### Data on crystals that contain oxygen: band gaps

Calculated with TPSS in Quantum ESPRESSO, the band gaps of 12 crystals that contain oxygen are set out below. The structures used had previously been relaxed with PBEsol. The column of mean atomic mass follows directly from each formula rather than from the calculations.

\begin{tabular}{lrrr}
\hline
crystal & structure & mean atomic mass (u) & band gap (eV) \\
\hline
HfO2 & Pca2\_1 & 70 & 4.61 \\
HfO2 & P4\_2/mnm & 70 & 4.22 \\
HfO2 & rutile & 70 & 4.22 \\
WO3 & P4/nmm & 58 & 0.69 \\
SrO & rock salt & 52 & 3.44 \\
Zn2CdO3 & R3 & 49 & 0.38 \\
HfSiO4 & Cmmm & 45 & 2.12 \\
NiO & zinc blende & 37 & 0.00 \\
TaV2PO10 & P4 & 34 & 1.43 \\
K2O & antifluorite & 31 & 2.25 \\
K2SiO3 & Cmc2\_1 & 26 & 4.41 \\
MgO & rock salt & 20 & 5.04 \\
\hline
\end{tabular}

There is no evident connection here between band gap and mean atomic mass. Taking the 4 crystals that contain hafnium separately gives a mean band gap of 3.79 eV, while the remaining crystals average 2.21 eV. The band gap ranges from 0.00 eV for NiO to 5.04 eV for MgO.